## Films that contain arsenic: electron affinity, ionisation energy and minimum direct gap

This table holds calculated electron affinity, ionisation energy and minimum direct gap for 15 films that contain arsenic. The calculations used LDA as implemented in VASP 6.6.1. Geometries come from an earlier relaxation with PBEsol.

| crystal | crystal structure | film | electron affinity (eV) | ionisation energy (eV) | minimum direct gap (eV) |
|---|---|---|---|---|---|
| GaInAsN(11-20) | P3m1 | 7.5 Å | 4.77 | 5.301 | 0.54 |
| Ga3AsP2(100) | I-4m2 | 3.9 Å | 3.85 | 5.475 | 1.62 |
| GaInSbAs(11-20) | R3m | 10.8 Å | 4.40 | 4.873 | 0.47 |
| AlIn2As3(010) | Imm2 | 12.6 Å | 4.33 | 5.162 | 0.84 |
| Al4SbAs2P(010) | Cm | 8.1 Å | 4.51 | 5.483 | 1.23 |
| In3SbAs2(110) | – | 13 Å, Sb at the surface | 4.43 | 4.670 | 0.24 |
| Al3AsP2(11-20) | P3m1 | 9.8 Å | 4.90 | 5.725 | 0.99 |
| Al5Sb3As2(11-20) | – | 11 Å, As at the surface | 4.21 | 5.421 | 1.32 |
| Ir2SbAsS2(001) | P2_1 | 11.8 Å | 4.83 | 5.176 | 0.47 |
| AlGaSbAs(11-20) | P3m1 | 6.3 Å | 4.81 | 5.243 | 0.82 |
| Mg2AsI(11-20) | P3m1 | 4.1 Å | 4.06 | 5.260 | 1.74 |
| Al5As4P(100) | Imm2 | 4.0 Å | 3.96 | 5.891 | 1.96 |
| AlBSbAs(11-20) | P3m1 | 7.5 Å | 4.51 | 4.711 | 0.48 |
| AsP(11-20) | R3m | 5.4 Å | 4.92 | 5.168 | 0.53 |
| BaCdAsF(100) | P4/nmm | 13.1 Å | 2.87 | 3.770 | 0.90 |

Range of the minimum direct gap: from 0.24 eV for In3SbAs2(110) to 1.96 eV for Al5As4P(100). A larger minimum direct gap mostly goes with a higher ionisation energy in this table.

Compare BaCdAsF(100) and Ir2SbAsS2(001): minimum direct gap 0.90 eV against 0.47 eV, ionisation energy 3.770 eV against 5.176 eV. Despite the larger minimum direct gap, BaCdAsF(100) has the lower ionisation energy. The same holds for Mg2AsI(11-20) against Al3AsP2(11-20): minimum direct gap 1.74 eV against 0.99 eV, hence larger for Mg2AsI(11-20), while the ionisation energy of Mg2AsI(11-20) (5.260 eV) is lower than the 5.725 eV of Al3AsP2(11-20).